Calculated maximum atomic spin moment and mean nearest-neighbour distance of crystals of three elements

This table contains calculated values of maximum atomic spin moment and mean nearest-neighbour distance for 19 crystals of three elements. All calculations were done in VASP using PBEsol.

| crystal | structure | max. spin moment of an atom (μB) | mean nearest-neighbour distance (Å) |
|---|---|---|---|
| VFeB8 | P2/m | 0.18 | 1.7921 |
| AlCo3Pb2 | I4/mmm | 0.75 | 2.6164 |
| CoRuMo2 | P3m1 | 0.75 | 2.5803 |
| Zr3V3C4 | P3m1 | 0.82 | 2.1239 |
| Ni3TeO6 | R3 | 1.46 | 1.9872 |
| ScCoO3 | P4mm | 1.47 | 1.8982 |
| Mn5FeGe2 | Amm2 | 1.61 | 2.4692 |
| YVO3 | Pnma | 1.77 | 2.0329 |
| KVSe2 | R3m | 1.94 | 2.7208 |
| MnFe4Co3 | Pm | 2.52 | 2.4146 |
| BaMnO3 | R3m | 2.53 | 2.0705 |
| Cr2Pd3Pt3 | Fmmm | 2.65 | 2.7173 |
| Mn2Zn3Ni | P4/mmm | 2.79 | 2.5475 |
| NaFeSe2 | P4_12_12 | 2.93 | 2.4570 |
| Mg3Mn2Ni | P4/mmm | 3.18 | 2.7030 |
| MnFe2Ni9 | P-3m1 | 3.19 | 2.4611 |
| Cr2CuO3 | C2/m | 3.27 | 2.0075 |
| NaMnO2 | P-1 | 3.46 | 2.0127 |
| MnCuO2 | C2/m | 3.63 | 1.8486 |

With 3.63 μB, MnCuO2 has the largest maximum atomic spin moment in the table, while VFeB8 has the smallest, 0.18 μB. No clear relation between the maximum atomic spin moment and the mean nearest-neighbour distance can be seen in this table. The mean maximum atomic spin moment is 1.18 μB for the 4 crystals that contain vanadium and 2.41 μB for all other crystals in the table.